**Crystals that contain lutetium: minimum optical phonon frequency, volume per atom, density and maximum zone-centre phonon frequency without LO shift**

This table lists the minimum optical phonon frequency, volume per atom, density and maximum zone-centre phonon frequency without LO shift of 9 crystals that contain lutetium, which I calculated with PET-OMat-S in UPET.

| crystal | min. optical phonon at Γ (cm⁻¹) | volume per atom (Å³) | density (g/cm³) | max. phonon at Γ, no LO shift (cm⁻¹) |
|---|---|---|---|---|
| LuGa3Te4 (I422) | -71 | 26.4 | 7.0 | 167 |
| LuFeTe3 (cubic perovskite) | -112 | 27.3 | 7.5 | 198 |
| Lu2Sc6CN (Fm-3m) | 58 | 20.3 | 5.3 | 310 |
| LuAgO2 (R-3m) | 75 | 15.7 | 8.3 | 599 |
| LuNbO4 (P-4m2) | -169 | 11.4 | 8.0 | 636 |
| Lu3Te3N (P-62m) | 35 | 27.0 | 8.1 | 665 |
| LuTaO4 (C2/c) | 100 | 12.0 | 9.7 | 800 |
| Lu2TiCoO6 (Fm-3m) | -352 | 11.2 | 8.2 | 828 |
| LuAu2B2C (I4/mmm) | -71 | 13.7 | 12.2 | 1460 |

I find the highest maximum zone-centre phonon frequency without LO shift for LuAu2B2C (1460 cm⁻¹) and the lowest maximum zone-centre phonon frequency without LO shift for LuGa3Te4 (167 cm⁻¹). I see a tendency for crystals with a higher density to have a higher maximum zone-centre phonon frequency without LO shift too, with some exceptions.

Compare LuAgO2 with Lu3Te3N. With 8.3 g/cm³ against 8.1 g/cm³, LuAgO2 has a higher density, yet its maximum zone-centre phonon frequency without LO shift of 599 cm⁻¹ is lower than the 665 cm⁻¹ of Lu3Te3N. For the 3 crystals that contain tellurium, the maximum zone-centre phonon frequency without LO shift averages 343 cm⁻¹, against 772 cm⁻¹ for the remaining ones.

If a phonon frequency below is negative, read it as imaginary. The structure is then not stable in this form.